**Density of states near the Fermi level and change in volume per atom of point defects in crystals that contain nitrogen**

Calculations with PBEsol in VASP gave the density of states near the Fermi level and change in volume per atom of 13 point defects in crystals that contain nitrogen, which are collected in the table.

```
crystal     crystal structure                      defect  DOS within 0.4 eV of the Fermi level (states/eV per atom)  change in volume (%)
Hf2CN                    R-3m                      25% Ti                                                        0.3                  -4.3
Hf2Ti2C3N                R-3m                     8.33% P                                                        0.3                   2.8
ZrHfCN                    R3m                      25% Pb                                                        0.3                   4.7
HfTi3C2N2                Pmmm                       25% O                                                        0.3                   0.5
ZrTiCN                   P4mm                     12.5% V                                                        0.3                  -2.3
Zr4Hf3C2N5               I4mm                       20% O                                                        0.3                  -0.1
HfWCN                    P3m1                     11.1% S                                                        0.4                   2.5
HfTi3N4                  C2/m                       25% O                                                        0.4                   0.7
Zr4TiCN4                 Immm                       25% O                                                        0.4                   0.3
ThN                 rock salt  Br-doped, cell of 32 atoms                                                        0.4                   2.7
HfMoN2                  P-6m2                     12.5% V                                                        0.4                  -0.7
Zr2N                   rutile                    12.5% Nb                                                        0.5                  -2.2
CrMoN2               P6_3/mmc                      25% Ti                                                        0.6                  -0.7
```

No clear connection between the change in volume per atom and the density of states near the Fermi level is apparent in these data. Among these crystals the change in volume per atom is largest for ZrHfCN with 25% Pb (4.7 %) and smallest for Hf2CN with 25% Ti (-4.3 %).